Calculations with PBE in VASP 6.6.1 gave the lattice parameter a, Young's modulus and formation energy for 7 crystals of space group R-3m that contain selenium, which are tabulated below.

| crystal | a (Å) | Young's modulus (GPa) | formation energy (eV/atom) |
|---|---|---|---|
| Ge2TeSe | 4.13 | 100.0 | -0.13 |
| Cd2SeS | 3.97 | 78.7 | -0.48 |
| SnPbSe2 | 4.34 | 71.0 | -0.50 |
| Sn2TeSe | 4.41 | 69.6 | -0.36 |
| MgPb3Se4 | 4.26 | 65.4 | -0.71 |
| Pb2TeSe | 4.52 | 63.4 | -0.49 |
| BaMgSe2 | 4.31 | 53.0 | -1.54 |

Of the crystals listed, Ge2TeSe had the highest Young's modulus (100.0 GPa) and BaMgSe2 the lowest (53.0 GPa). The Young's modulus tended to rise with the formation energy.

Against this tendency, the formation energy of Sn2TeSe (-0.36 eV/atom) exceeded that of Cd2SeS (-0.48 eV/atom), while the Young's modulus of Sn2TeSe, at 69.6 GPa, was lower than that of Cd2SeS, at 78.7 GPa. Replacing one element by the next heavier member of its group decreased the Young's modulus at each step: Ge2TeSe 100.0 GPa, Sn2TeSe 69.6 GPa, Pb2TeSe 63.4 GPa.